For 7 point defects in crystals that contain tellurium, substitution energy, density of states near the Fermi level and distance to the site's neighbours were computed with VASP at the PBE level and are collected below.

```json
[
  {"crystal": "CuBiTeO", "crystal structure": "P4/nmm", "defect": "N-doped, cell of 32 atoms", "substitution energy (eV)": 2.651, "DOS within 0.4 eV of the Fermi level (states/eV per atom)": 0.2, "mean distance to neighbours (Å)": 2.296},
  {"crystal": "Ta2Ag2Te3S3", "crystal structure": "Amm2", "defect": "Zn-doped, cell of 30 atoms", "substitution energy (eV)": 0.044, "DOS within 0.4 eV of the Fermi level (states/eV per atom)": 0.2, "mean distance to neighbours (Å)": 2.467},
  {"crystal": "PdPtTe2Se2", "crystal structure": "Pm", "defect": "I-doped, cell of 24 atoms", "substitution energy (eV)": 0.438, "DOS within 0.4 eV of the Fermi level (states/eV per atom)": 0.4, "mean distance to neighbours (Å)": 2.722},
  {"crystal": "PtTeSe", "crystal structure": "P-3m1", "defect": "Nb-doped, cell of 24 atoms", "substitution energy (eV)": 0.377, "DOS within 0.4 eV of the Fermi level (states/eV per atom)": 0.3, "mean distance to neighbours (Å)": 2.808},
  {"crystal": "CrTe", "crystal structure": "rock salt", "defect": "Mn-doped, cell of 32 atoms", "substitution energy (eV)": -0.156, "DOS within 0.4 eV of the Fermi level (states/eV per atom)": 0.5, "mean distance to neighbours (Å)": 2.884},
  {"crystal": "InTe", "crystal structure": "rock salt", "defect": "Cl-doped, cell of 32 atoms", "substitution energy (eV)": -0.595, "DOS within 0.4 eV of the Fermi level (states/eV per atom)": 0.5, "mean distance to neighbours (Å)": 3.179},
  {"crystal": "SbAsTe2Se", "crystal structure": "C2", "defect": "I-doped, cell of 30 atoms", "substitution energy (eV)": 0.081, "DOS within 0.4 eV of the Fermi level (states/eV per atom)": 0.5, "mean distance to neighbours (Å)": 3.336}
]
```

We find the smallest distance to the site's neighbours for N-doped CuBiTeO, 2.296 Å, and the largest for I-doped SbAsTe2Se, 3.336 Å. The data show a tendency for distance to the site's neighbours to be larger where density of states near the Fermi level is higher. An exception is I-doped PdPtTe2Se2, whose density of states near the Fermi level of 0.4 states/eV per atom exceeds that of Nb-doped PtTeSe (0.3 states/eV per atom), yet whose distance to the site's neighbours (2.722 Å) is smaller than that of Nb-doped PtTeSe (2.808 Å). Defect energies are for neutral defects, with atoms exchanged with the pure elements.